# Values of surface energy and mean nearest-neighbour distance for films that contain germanium

This table covers 14 films that contain germanium. For each crystal it gives surface energy and mean nearest-neighbour distance, as calculated with MACE-MPA-0 in MACE.

```
crystal         crystal structure    film  surface energy (J/m²)  mean nearest-neighbour distance (Å)
Ge4Se5S3(100)                  C2   5.1 Å                    0.3                                2.299
NbMnGe4(100)                 C2/m   4.2 Å                    0.8                                2.638
TiNbGe2(010)                 Cmmm   9.4 Å                    1.0                                2.627
Si3GeC2(100)                 Imm2   8.0 Å                    1.3                                1.967
TaWGe4(100)                  Cmmm   7.1 Å                    1.3                                2.698
WMoGe2(10-10)               P-3m1   5.4 Å                    1.4                                2.632
YTiGe(100)                 P4/nmm  10.0 Å                    1.5                                2.780
Mn3Ge(0001)              P6_3/mmc   4.1 Å                    1.5                                2.564
PdIrGe(100)                P4/nmm   5.8 Å                    1.5                                2.464
ZnGeN2(010)                Pna2_1   9.6 Å                    1.6                                1.885
Ni3PdSiGe(010)             P2_1/m   5.6 Å                    1.7                                2.349
TiTaSiGe(100)                Pmmn   3.6 Å                    1.7                                2.645
W3Si5Ge(010)                 Fmm2  13.7 Å                    2.0                                2.558
WSiGe(100)                   I4mm   4.9 Å                    2.0                                2.562
```

The mean nearest-neighbour distance does not follow the surface energy in any clear way here. The mean nearest-neighbour distance is largest for YTiGe(100) (2.780 Å). It is smallest for ZnGeN2(010) (1.885 Å).